Computed values of density, mean nearest-neighbour distance, minimum optical phonon frequency and maximum zone-centre phonon frequency without LO shift for crystals of four elements

The following values of density, mean nearest-neighbour distance, minimum optical phonon frequency and maximum zone-centre phonon frequency without LO shift were obtained from SevenNet-0 calculations in SevenNet 0.13.0 for 15 crystals of four elements.

```
crystal	structure	density (g/cm³)	mean nearest-neighbour distance (Å)	min. optical phonon at Γ (cm⁻¹)	max. phonon at Γ, no LO shift (cm⁻¹)
NaNb2HO6	R3	4.11	1.782	-1548.6	1374.99
Li2VGaO4	P2/m	4.38	2.064	123.2	531.05
LiTi2BiO6	Pmm2	4.94	1.923	53.2	761.83
KLaTi2O6	Amm2	4.98	2.067	58.2	687.64
NbInGe2O6	Amm2	5.02	1.941	66.0	724.20
ZrHf2TiS8	I-42m	5.18	2.478	46.4	348.14
ZrGe2SnO8	P2/m	5.91	1.953	109.4	756.24
SrHfTi2O6	R32	6.46	2.032	-193.4	639.10
Zn2Hg2Te3Se	Pm	6.53	2.647	19.1	161.62
ZrTiInN	P-6m2	6.93	2.390	50.9	474.31
MgCdW2O8	P2	7.05	1.933	83.2	845.63
BaHfO2F2	R3m	7.19	2.211	60.6	688.59
NbPb2BiO6	Pmm2	7.63	2.097	-120.4	798.15
ErTaS2O2	R-3m	7.74	2.287	-148.0	611.56
Mn3Co4WP4	Pm	8.50	2.249	51.8	375.85
```

The table shows a tendency for the mean nearest-neighbour distance to be smaller in crystals whose maximum zone-centre phonon frequency without LO shift is higher. One exception concerns BaHfO2F2 and Li2VGaO4. The maximum zone-centre phonon frequency without LO shift is higher for BaHfO2F2 (688.59 cm⁻¹) than for Li2VGaO4 (531.05 cm⁻¹), while the mean nearest-neighbour distance of BaHfO2F2, at 2.211 Å, is larger than that of Li2VGaO4, at 2.064 Å. Among these crystals, the maximum zone-centre phonon frequency without LO shift of NaNb2HO6 is the highest, at 1374.99 cm⁻¹. That of Zn2Hg2Te3Se is the lowest, at 161.62 cm⁻¹. For the 11 crystals that contain oxygen, the maximum zone-centre phonon frequency without LO shift averages 765.36 cm⁻¹. The other crystals average 339.98 cm⁻¹.

The table reports phonon frequencies, with imaginary frequencies written as negative values. An imaginary frequency signifies that this form of the structure is not stable. Not all of the crystals considered here are necessarily accessible, since calculations of this kind do not decide that, and some exist only on paper.